Calculated minimum direct gaps of crystals that contain magnesium

The following data cover 8 crystals that contain magnesium. Their minimum direct gaps were calculated with DD-r2SCANH, using the unnamed code. Before these calculations, the crystal structures were relaxed with r2SCAN. The mean atomic mass is not a calculated result but follows from the formula.

| crystal | minimum direct gap (eV) | mean atomic mass (u) |
|---|---|---|
| MgZrN2 (P3m1) | 4.4 | 35.9 |
| MgO (CsCl type) | 7.0 | 20.2 |
| MgO (zinc blende) | 7.3 | 20.2 |
| MgCd2Te3 (Imm2) | 2.5 | 105.3 |
| Mg2TiGeO6 (C2/m) | 4.9 | 26.5 |
| MgO (rock salt) | 8.6 | 20.2 |
| Mg4BeSe5 (I-4) | 4.6 | 50.1 |
| La2MgGeO6 (R-3) | 7.1 | 47.1 |

At 8.6 eV, the minimum direct gap of MgO (rock salt) is the largest in the table. The minimum direct gap of MgCd2Te3, at 2.5 eV, is the smallest. There is a general tendency for a higher mean atomic mass to be accompanied by a smaller minimum direct gap. One departure from the tendency involves La2MgGeO6 and Mg2TiGeO6. Although La2MgGeO6 has the higher mean atomic mass of the two, at 47.1 u against 26.5 u, its minimum direct gap of 7.1 eV is larger than the 4.9 eV of Mg2TiGeO6. For the 5 crystals that contain oxygen, the minimum direct gap averages 7.0 eV. The remaining entries average 3.8 eV.